Computed maximum shift of a host atom, outward shift of the neighbours and defect formation energy of point defects in crystals that contain mercury

We calculated maximum shift of a host atom, outward shift of the neighbours and defect formation energy for 7 point defects in crystals that contain mercury. The method was PET-OMAD-S. The program was UPET. The results are listed below.

```
crystal   crystal structure                                                defect  max. shift of a host atom (Å)  mean outward shift of neighbours (Å)  defect formation energy (eV)
ZnHg4Te5                R3m            Te vacancy (site 2 of 5), cell of 29 atoms                          1.891                                 0.163                         1.707
Cd2HgTe3              I-4m2  Te vacancy (next to 2 Cd and 2 Hg), cell of 29 atoms                          0.955                                −0.144                         1.786
Na2HgSn               F-43m                          Sn vacancy, cell of 31 atoms                          0.573                                −0.265                         0.646
ZnHg2Te3                 C2                          Zn vacancy, cell of 23 atoms                          0.325                                −0.204                         1.487
Zn3Hg2S5                R3m     Hg-on-Zn antisite (site 3 of 3), cell of 30 atoms                          0.172                                 0.168                         1.253
HgZnTe2              P6_3mc                   Zn-on-Hg antisite, cell of 32 atoms                          0.161                                −0.136                        −0.570
CdHgTeSe                R3m                   Se-on-Te antisite, cell of 28 atoms                          0.143                                −0.130                        −0.253
```

A higher defect formation energy tends to go with a larger maximum shift of a host atom. The Te vacancy in Cd2HgTe3 and the Te vacancy in ZnHg4Te5 are one exception to this. The defect formation energy of the Te vacancy in Cd2HgTe3 is higher (1.786 eV against 1.707 eV). Its maximum shift of a host atom is smaller (0.955 Å against 1.891 Å). The defect formation energy ranges from −0.570 eV for the Zn-on-Hg antisite in HgZnTe2 to 1.786 eV for the Te vacancy in Cd2HgTe3.